Crystals that contain antimony: densities of states near the Fermi level

This table covers 11 crystals that contain antimony. Its columns hold the densities of states near the Fermi level, which we obtain from LDA calculations in SIESTA 5.4.2. rev-vdW-DF2 supplies the relaxed structures on which these calculations rest. The formula gives the mean atomic mass directly, independent of the calculations.

```
crystal,structure,DOS within 0.2 eV of the Fermi level (states/eV per atom),mean atomic mass (u)
MoSbI,P-6m2,1.077,114.87
FeSbTe4,P2/m,0.604,114.67
GaGeSbTe4,R3m,0.402,110.64
GaGe2SbTe5,P3m1,0.289,108.30
NbSbBr,P-6m2,0.693,98.19
SiSbI,P3m1,0.446,92.25
FeSbSe4,P-6m2,0.610,82.25
Ga3Sb2N,Immm,0.289,77.78
GeSb2S4,R-3m,0.386,63.48
Al3Sb2N,Immm,0.285,56.41
B3SbN4,Pmm2,0.213,26.28
```

Of all entries, MoSbI shows the highest density of states near the Fermi level (1.077 states/eV per atom), while B3SbN4 shows the lowest density of states near the Fermi level (0.213 states/eV per atom). On the whole, the crystals with the higher mean atomic mass also have the higher density of states near the Fermi level. GaGeSbTe4 and FeSbSe4 break the tendency. The mean atomic mass is higher for GaGeSbTe4 (110.64 u, against 82.25 u), while the density of states near the Fermi level is lower for GaGeSbTe4 (0.402 states/eV per atom, against 0.610 states/eV per atom). The 3 crystals that contain nitrogen have a mean density of states near the Fermi level of 0.262 states/eV per atom, while the others average 0.563 states/eV per atom. With a mean atomic mass of 114.87 u for MoSbI and 114.67 u for FeSbTe4, the two are close. Their density of states near the Fermi level is not: 1.077 states/eV per atom and 0.604 states/eV per atom.